Calculated effective electron mass, formation energy and mean nearest-neighbour distance of crystals of space group Pmm2

Listed below are 14 crystals of space group Pmm2 with their effective electron mass, formation energy and mean nearest-neighbour distance. All values were calculated with PBEsol in VASP.

| crystal | electron mass (mₑ) | formation energy (eV/atom) | mean nearest-neighbour distance (Å) |
|---|---|---|---|
| AlGa5As4P2 | 0.071 | -0.354 | 2.41 |
| NaLuHf2O6 | 0.433 | -3.271 | 2.07 |
| Al3GaSbAs3 | 0.111 | -0.296 | 2.49 |
| Zr2GaAuO6 | 0.503 | -2.211 | 2.01 |
| HfPbBi2O6 | 0.596 | -1.750 | 2.13 |
| KCuAgI3 | 0.203 | -0.730 | 2.83 |
| Al4SbAs3 | 0.201 | -0.335 | 2.49 |
| KLaHfTiO6 | 1.032 | -3.286 | 2.10 |
| Zr2InAuO6 | 0.511 | -2.188 | 2.04 |
| Ga8SbAs6P | 0.026 | -0.282 | 2.44 |
| AlIn3SbP3 | 0.052 | -0.198 | 2.49 |
| Sc2AlIn3N6 | 0.140 | -0.752 | 2.20 |
| ScTaPb2O6 | 0.315 | -2.439 | 2.08 |
| Rb2TaNbO6 | 0.478 | -2.621 | 2.08 |

The effective electron mass and the formation energy broadly run in opposite directions: the crystals with a larger effective electron mass mostly have a lower formation energy. Against this tendency, HfPbBi2O6 has a larger effective electron mass than NaLuHf2O6 (0.596 mₑ against 0.433 mₑ) and still a higher formation energy (-1.750 eV/atom against -3.271 eV/atom). For the 7 crystals that contain oxygen, the mean formation energy is -2.538 eV/atom. For the remaining ones, it is -0.421 eV/atom.